### Surface energy and mean nearest-neighbour distance for a set of films that contain hafnium

Below are the surface energy and mean nearest-neighbour distance of 11 films that contain hafnium. All values come from MACE-MPA-0 calculations run in MACE.

| crystal | crystal structure | film | surface energy (J/m²) | mean nearest-neighbour distance (Å) |
|---|---|---|---|---|
| HfGeO4(100) | Cmmm | 9.7 Å | 0.76 | 1.93 |
| ZrHfN2(110) | P4/mmm | 9.0 Å | 1.38 | 2.21 |
| Hf4BiAsP2(11-20) | P-6m2 | 5.6 Å | 1.48 | 2.57 |
| Zr2Hf2CN3(11-20) | P-3m1 | 7.9 Å | 2.45 | 2.20 |
| HfO2(001) | rutile | 8.1 Å | 2.04 | 2.01 |
| Sr2HfSnO6(100) | I4/m | 11.4 Å | 1.17 | 2.14 |
| HfMoCN(11-20) | P3m1 | 4.5 Å | 2.18 | 2.04 |
| Sr2HfTiO6(100) | I4/m | 5.7 Å | 0.87 | 2.02 |
| Zr3Hf2N5(100) | C2/m | 4.6 Å | 2.49 | 2.08 |
| HfPtSi(110) | Pnma | 6.7 Å | 1.98 | 2.51 |
| ZrHf4N5(010) | Immm | 4.5 Å | 1.34 | 2.16 |

No clear connection between surface energy and mean nearest-neighbour distance appears in these results. The largest mean nearest-neighbour distance in the table belongs to Hf4BiAsP2(11-20), at 2.57 Å, and the smallest to HfGeO4(100), at 1.93 Å.